The formation energy and volume per atom given below for 15 crystals of 5 elements were obtained from r2SCAN calculations performed with VASP.

| crystal | structure | formation energy (eV/atom) | volume per atom (Å³) |
|---|---|---|---|
| KBaZrNbO6 | F-43m | -3.25 | 13.872 |
| CsRbPdBr5Cl | Imm2 | -1.31 | 32.644 |
| Zn2Sn2SbAsP2 | P1 | -0.20 | 25.275 |
| NaLiTaNbO6 | R3 | -2.87 | 11.325 |
| LaScCu2Te2O2 | P4mm | -1.94 | 18.744 |
| Cs2Sn2IBr4Cl | P4/mmm | -1.44 | 40.506 |
| LiLaZrHfO6 | I-4 | -3.51 | 13.198 |
| YScAlInN4 | P2/m | -1.29 | 11.717 |
| Mg2ZnCdS2O2 | Pm | -1.65 | 17.070 |
| TaAlSiGeO8 | I-4m2 | -2.71 | 10.059 |
| K2Ga2TeSO2 | Pmm2 | -1.23 | 23.052 |
| TaNbW2C2N2 | Pmm2 | -0.76 | 10.663 |
| CsBe2BO3F2 | R32 | -3.07 | 13.625 |
| Y4HfTi2SnO14 | C2/m | -3.56 | 12.298 |
| AlGaCu2Rh2Ru2 | P4mm | -0.22 | 13.063 |

The values of volume per atom span the interval between 10.059 Å³, for TaAlSiGeO8, and 40.506 Å³, for Cs2Sn2IBr4Cl. No clear relation between the formation energy and the volume per atom is apparent in this table. Averaged over the 3 crystals that contain caesium, the volume per atom is 28.925 Å³. For the other crystals the average is 15.028 Å³. A similar formation energy does not imply a similar volume per atom: CsRbPdBr5Cl and YScAlInN4 have a formation energy of -1.31 eV/atom and -1.29 eV/atom respectively, whereas their volumes per atom are 32.644 Å³ and 11.717 Å³.